## Point defects in crystals that contain cadmium: change in volume per atom and distance to the site's neighbours

Below are 16 point defects in crystals that contain cadmium. For each, change in volume per atom and distance to the site's neighbours were calculated with PET-OMat-S, using UPET.

\begin{tabular}{lrrrr}
\hline
crystal & crystal structure & defect & change in volume (\%) & mean distance to neighbours (Å) \\
\hline
CdP2 & Pna2\_1 & In-doped, cell of 24 atoms & 0.314 & 2.63 \\
CdAg2GeTe2Se2 & C2 & Mg-doped, cell of 32 atoms & 0.473 & 2.72 \\
Cd2SeS & P3m1 & Zn-doped, cell of 36 atoms & -1.314 & 2.45 \\
CdCO3 & R-3c & 16.7\% Ga & -4.072 & 2.06 \\
Cd2HgS3 & P3m1 & 12.5\% In & 0.597 & 2.54 \\
ZnIn4CdS8 & I-4m2 & Pb-doped, cell of 28 atoms & 1.815 & 2.81 \\
BeCd3Se2S2 & Cmm2 & Cu-doped, cell of 32 atoms & 1.409 & 2.39 \\
CaCdSeS & Pmm2 & 25\% Ga & -1.216 & 2.52 \\
CdSnSb2 & I-42d & 12.5\% In, +0.75\% biaxial strain in the (001) plane & -0.274 & 2.85 \\
Zn3Cd2S5 & R3m & Ga-doped, cell of 30 atoms & -1.098 & 2.34 \\
Cr2CdS4 & spinel & Ga-doped, cell of 28 atoms & -1.822 & 2.37 \\
Cd4SeS3 & P3m1 & 6.25\% Al & -1.161 & 2.41 \\
Cd3SeS2 & Cm & 16.7\% Bi & 1.933 & 2.82 \\
Cd4HgTe5 & R3m & Ga-doped, cell of 30 atoms & -0.485 & 2.73 \\
CdTe & zinc blende & Al-doped, cell of 32 atoms & -0.605 & 2.69 \\
CdS & I4/mmm & Al-doped, +3\% biaxial strain in the (001) plane, cell of 32 atoms & -0.588 & 2.51 \\
\hline
\end{tabular}

Crystals with a larger distance to the site's neighbours mostly have a larger change in volume per atom as well. Al-doped CdTe does not follow this. Its distance to the site's neighbours is larger than that of Cu-doped BeCd3Se2S2, 2.69 Å against 2.39 Å. Yet its change in volume per atom is smaller: −0.605 % against 1.409 %. Cu-doped BeCd3Se2S2 and Cd4SeS3 with 6.25% Al have nearly the same distance to the site's neighbours, 2.39 Å and 2.41 Å. Their change in volume per atom differs clearly: 1.409 % against −1.161 %.